Data for crystals that contain zirconium: mean nearest-neighbour distance and density

I used VASP with r2SCAN to calculate the mean nearest-neighbour distance and density of 15 crystals that contain zirconium. The table collects the results. Calculations of this kind do not show whether all of these crystals can be made, and some of them exist only on paper.

```
crystal,structure,mean nearest-neighbour distance (Å),density (g/cm³)
ZrTa2C3,C2/m,2.248,11.57
Zr3NbW2N6,Cm,2.205,9.85
Zr3Hf3AlSn,R3,2.832,9.25
Zr5Hf2N7,C2/m,2.257,9.08
ZrHfTiN3,P3m1,2.215,8.98
ZrNi2,cubic Laves,2.585,8.38
Zr5HfN6,P-6m2,2.285,8.30
ZrNb2,P-6m2,2.784,7.83
ZrNb3C2N2,P3m1,2.226,7.77
Zr3VRuMoSi3,Pm,2.599,6.80
ZrSnO4,Pmmn,2.046,6.64
Zr3Ti2N5,C2/m,2.175,6.55
Zr2HfSe6,P-3m1,2.812,6.54
Zr2TiAl,R-3m,2.948,5.33
ZrTiSi4,Amm2,2.530,4.49
```

No crystal here has a density above that of ZrTa2C3 (11.57 g/cm³) or below that of ZrTiSi4 (4.49 g/cm³). Sorting the crystals by density does not bring their mean nearest-neighbour distance into any recognisable order.